Table of bulk modulus, elastic constant C33, volume per atom and Poisson's ratio for crystals of space group R32

The table below gives the bulk modulus, elastic constant C33, volume per atom and Poisson's ratio of 14 crystals of space group R32, calculated with MACE-MPA-0 in MACE 0.3.16.

| crystal | bulk modulus (GPa) | C33 (GPa) | volume per atom (Å³) | Poisson's ratio |
|---|---|---|---|---|
| IrRu5 | 377.0 | 667.75 | 14.0 | 0.25 |
| PtRh2 | 232.0 | 328.57 | 14.6 | 0.34 |
| AlGaO3 | 223.4 | 372.55 | 9.3 | 0.28 |
| ScGaO3 | 177.2 | 264.68 | 11.0 | 0.31 |
| GaInO3 | 173.3 | 254.13 | 11.6 | 0.32 |
| ScGa3B4O12 | 173.1 | 234.83 | 9.6 | 0.33 |
| LiCuPt2O6 | 159.2 | 162.47 | 10.5 | 0.36 |
| LaCr2BO6 | 149.7 | 220.21 | 11.1 | 0.35 |
| NaLiTa2O6 | 140.5 | 256.07 | 11.6 | 0.25 |
| Sc2AlBiO6 | 134.7 | 165.00 | 12.7 | 0.38 |
| PbGeO3 | 125.7 | 191.33 | 13.3 | 0.37 |
| AlGaS3 | 91.1 | 156.61 | 18.2 | 0.34 |
| AlGaSe3 | 66.7 | 115.05 | 21.5 | 0.34 |
| Ag5Sn | 64.4 | 98.70 | 19.0 | 0.37 |

The elastic constants C33 and Poisson's ratios broadly run in opposite directions: crystals with a higher elastic constant C33 mostly show a lower Poisson's ratio. Compare PbGeO3 with AlGaSe3: the elastic constant C33 is 191.33 GPa for PbGeO3 and 115.05 GPa for AlGaSe3, so higher for PbGeO3, whereas the Poisson's ratio of PbGeO3, 0.37, is higher than that of AlGaSe3, 0.34.

Another exception is found for PtRh2 and GaInO3. Of the two, PtRh2 has the higher elastic constant C33, at 328.57 GPa against 254.13 GPa, but its Poisson's ratio (0.34) is higher than that of GaInO3 (0.32). With elastic constants C33 of 254.13 GPa and 256.07 GPa, GaInO3 and NaLiTa2O6 are hardly distinguishable by elastic constant C33, yet the Poisson's ratio is 0.32 for the one and 0.25 for the other.